**Calculated mean nearest-neighbour distance, density and formation energy of crystals of space group R-3m**

This table gives mean nearest-neighbour distance, density and formation energy for 9 crystals of space group R-3m. Calculations done in MACE at the MACE-MPA-0 level. Mean atomic mass was taken from the chemical formula. No calculation involved.

<table>
<tr><th>crystal</th><th>mean nearest-neighbour distance (Å)</th><th>mean atomic mass (u)</th><th>density (g/cm³)</th><th>formation energy (eV/atom)</th></tr>
<tr><td>Zr2HfNbO8</td><td>2.1900</td><td>48.49</td><td>7.3</td><td>-3.26</td></tr>
<tr><td>Mg4SnO5</td><td>2.1689</td><td>29.59</td><td>4.5</td><td>-2.39</td></tr>
<tr><td>Zr4HfCN4</td><td>2.2898</td><td>61.14</td><td>8.3</td><td>-1.61</td></tr>
<tr><td>TiAlN2</td><td>2.0629</td><td>25.72</td><td>4.7</td><td>-1.41</td></tr>
<tr><td>Zr4C3</td><td>2.2963</td><td>57.28</td><td>6.3</td><td>-0.80</td></tr>
<tr><td>Ta5Nb3C8</td><td>2.2337</td><td>79.97</td><td>11.8</td><td>-0.61</td></tr>
<tr><td>Li4CdP2</td><td>2.4808</td><td>28.87</td><td>2.5</td><td>-0.54</td></tr>
<tr><td>K3Au3Sb2</td><td>3.0454</td><td>118.97</td><td>6.2</td><td>-0.47</td></tr>
<tr><td>ZrTa</td><td>3.0594</td><td>136.09</td><td>11.1</td><td>0.25</td></tr>
</table>

Mean nearest-neighbour distance runs from 2.0629 Å for TiAlN2 up to 3.0594 Å for ZrTa. Trend: higher formation energy, larger mean nearest-neighbour distance. It holds for most rows, not all. One case that does not fit: TiAlN2 against Zr2HfNbO8. The formation energy of TiAlN2 is higher (-1.41 eV/atom against -3.26 eV/atom). Its mean nearest-neighbour distance is smaller (2.0629 Å against 2.1900 Å).